## Density of states near the Fermi level and work function for a set of films that contain molybdenum

The table below lists the density of states near the Fermi level and work function of 20 films that contain molybdenum, calculated with PBE in CP2K 2026.2. The calculations were performed on crystal structures that had first been relaxed with LDA.

```
crystal	crystal structure	film	DOS within 0.2 eV of the Fermi level (states/eV per atom)	work function (eV)
TiMoN2(10-10)	P-3m1	7.3 Å	0.57	4.1
CaMoS2Cl(100)	I-4m2	5.7 Å	0.44	4.3
WMo2C3(11-20)	P-6m2	5.8 Å	0.55	4.2
HfMoCN(11-20)	P3m1	4.4 Å	0.73	3.7
TaMoN2(10-10)	P-3m1	7.4 Å	0.39	4.4
TiMo(110)	C2/m	3.9 Å	0.87	3.6
MoSiGe(110)	I4mm	6.8 Å	0.68	4.3
Li3AlMo2O6(100)	C2/m	9.0 Å	0.32	4.0
TaMo4(010)	Fmmm	6.7 Å	1.00	4.5
Mo3P2C(10-10)	–	8 Å, C at the surface	0.61	4.2
NbMoAs2(100)	Imm2	5.0 Å	0.42	4.4
MoP(10-10)	–	8 Å, P at the surface	0.64	4.8
WMo2(10-10)	CdI2 type	15.3 Å	0.62	4.1
VMoN2(11-20)	P6_3/mmc	6.9 Å	0.59	3.9
MoN(11-20)	P6_3/mmc	7.0 Å	0.59	4.3
Nb2MoN3(100)	Cmcm	13.1 Å	0.44	3.9
WMoC2S2(010)	Cm	3.7 Å	0.51	5.2
NbWMo(010)	Fmm2	4.5 Å	1.04	4.7
WMoSi4(100)	C2/m	15.6 Å	0.28	4.5
W2Mo(110)	Cmme	5.1 Å	1.03	4.2
```

Within this table, the density of states near the Fermi level and the work function show no clear relation to each other.